This page collects calculated elastic constant C11, lattice parameter a and Poisson's ratio for 7 crystals of the ReO3 type. The calculations used r2SCAN in VASP.

| crystal | C11 (GPa) | a (Å) | Poisson's ratio |
|---|---|---|---|
| ScF3 | 254 | 4.0415 | 0.299 |
| WO3 | 663 | 3.7984 | 0.275 |
| MoO3 | 587 | 3.7887 | 0.274 |
| BiF3 | 196 | 4.5195 | 0.353 |
| WSe3 | 178 | 4.9059 | 0.324 |
| ReO3 | 650 | 3.7657 | 0.283 |
| WS3 | 230 | 4.6571 | 0.308 |

WSe3 has the largest lattice parameter a here (4.9059 Å). ReO3 has the smallest (3.7657 Å). A higher elastic constant C11 mostly goes with a smaller lattice parameter a here. Compare WO3 (elastic constant C11 663 GPa, lattice parameter a 3.7984 Å) with MoO3 (elastic constant C11 587 GPa, lattice parameter a 3.7887 Å). Here the crystal with the higher elastic constant C11 has the larger lattice parameter a. One element moves down its group in WO3 3.7984 Å, WS3 4.6571 Å, WSe3 4.9059 Å. Each step raises the lattice parameter a. 3 crystals in the table contain oxygen. Their mean lattice parameter a is 3.7843 Å, compared with 4.5310 Å for the remaining ones.